Computed values for point defects in crystals that contain germanium: gap between filled and empty levels, outward shift of the neighbours and maximum shift of a host atom

The table below gives the gap between filled and empty levels, outward shift of the neighbours and maximum shift of a host atom of 12 point defects in crystals that contain germanium, calculated with PBE in GPAW.

```
crystal    crystal structure                                                                                       defect  gap between filled and empty levels (eV)  mean outward shift of neighbours (Å)  max. shift of a host atom (Å)
GeP                        –                                            Ge vacancy (site 3 of 3), sheet, cell of 35 atoms                                      0.30                                 -0.67                            2.3
Si6GeSn                  R3m                                                                 Ge vacancy, cell of 31 atoms                                      0.00                                 -0.38                            1.2
Si3Ge5                 P-42m  Ge vacancy (next to 1 Ge and 3 Si), −1% biaxial strain in the (001) plane, cell of 31 atoms                                      0.00                                 -0.36                            0.5
Mg2SiGeN4                 Pc                                                          Ge-on-Si antisite, cell of 32 atoms                                      3.23                                  0.10                            0.1
SiGe2                   P3m1                                            Si-on-Ge antisite (site 3 of 8), cell of 36 atoms                                      0.47                                 -0.04                            0.0
MgGeO3                    Cm                                                    O vacancy (site 3 of 6), cell of 29 atoms                                      0.95                                 -0.03                            0.3
SiGe                  Pmc2_1                                  Ge-on-Si antisite (next to 3 Ge and 1 Si), cell of 24 atoms                                      0.56                                  0.04                            0.0
Si2Ge3Sn                P3m1                                            Si-on-Sn antisite (site 1 of 2), cell of 36 atoms                                      0.02                                 -0.18                            0.2
Si7Ge3                    C2                                            Ge-on-Si antisite (site 3 of 4), cell of 30 atoms                                      0.60                                  0.04                            0.0
Si2GeSn                P-4m2                                                          Ge-on-Sn antisite, cell of 32 atoms                                      0.14                                 -0.13                            0.1
SiGe3                   C2/m                                                   Ge vacancy (site 6 of 6), cell of 31 atoms                                      0.00                                 -0.18                            0.4
Si3GeC4                 P3m1                                                    C vacancy (site 4 of 4), cell of 31 atoms                                      0.00                                  0.00                            0.1
```

The outward shifts of the neighbours and gaps between filled and empty levels broadly rise together: crystals with a larger outward shift of the neighbours mostly show a larger gap between filled and empty levels. The tendency does not hold for the C vacancy in Si3GeC4 and the Ge vacancy in GeP. Here the crystal with the larger outward shift of the neighbours, the C vacancy in Si3GeC4 (0.00 Å against -0.67 Å), has the smaller gap between filled and empty levels (0.00 eV against 0.30 eV).